**Basal-plane lattice thermal conductivity at 300 K, density and minimum optical phonon frequency, crystals of space group I-42m**

Listed here are 8 crystals of space group I-42m and their basal-plane lattice thermal conductivity at 300 K, density and minimum optical phonon frequency, each value calculated by the unnamed code with r2SCAN.

```json
[
  {"crystal": "CdAg2GeSe4", "basal-plane lattice thermal conductivity at 300 K (W/(m K))": 0.6, "density (g/cm³)": 5.625, "min. optical phonon at Γ (cm⁻¹)": 26.07},
  {"crystal": "AlAgHg2Te4", "basal-plane lattice thermal conductivity at 300 K (W/(m K))": 0.9, "density (g/cm³)": 6.573, "min. optical phonon at Γ (cm⁻¹)": 23.28},
  {"crystal": "TlAgHg2Te4", "basal-plane lattice thermal conductivity at 300 K (W/(m K))": 1.0, "density (g/cm³)": 7.177, "min. optical phonon at Γ (cm⁻¹)": 21.48},
  {"crystal": "Cu2AgAsSe4", "basal-plane lattice thermal conductivity at 300 K (W/(m K))": 1.2, "density (g/cm³)": 5.707, "min. optical phonon at Γ (cm⁻¹)": 24.21},
  {"crystal": "InCd2AgSe4", "basal-plane lattice thermal conductivity at 300 K (W/(m K))": 2.2, "density (g/cm³)": 5.567, "min. optical phonon at Γ (cm⁻¹)": 33.58},
  {"crystal": "Cu2HgSnS4", "basal-plane lattice thermal conductivity at 300 K (W/(m K))": 2.3, "density (g/cm³)": 5.593, "min. optical phonon at Γ (cm⁻¹)": 44.49},
  {"crystal": "Cu2HgGeTe4", "basal-plane lattice thermal conductivity at 300 K (W/(m K))": 2.9, "density (g/cm³)": 6.591, "min. optical phonon at Γ (cm⁻¹)": 36.30},
  {"crystal": "Zn2AlCuS4", "basal-plane lattice thermal conductivity at 300 K (W/(m K))": 12.0, "density (g/cm³)": 3.826, "min. optical phonon at Γ (cm⁻¹)": 86.85}
]
```

- The highest density belongs to TlAgHg2Te4 (7.177 g/cm³), the lowest density to Zn2AlCuS4 (3.826 g/cm³).
- A higher density generally goes with a lower minimum optical phonon frequency here, though not in every case.
- Cu2HgGeTe4 and CdAg2GeSe4 go against this: Cu2HgGeTe4 has the higher density (6.591 g/cm³ against 5.625 g/cm³) but the higher minimum optical phonon frequency (36.30 cm⁻¹ against 26.07 cm⁻¹).
- The 3 crystals that contain tellurium have a mean density of 6.780 g/cm³, the rest 5.264 g/cm³.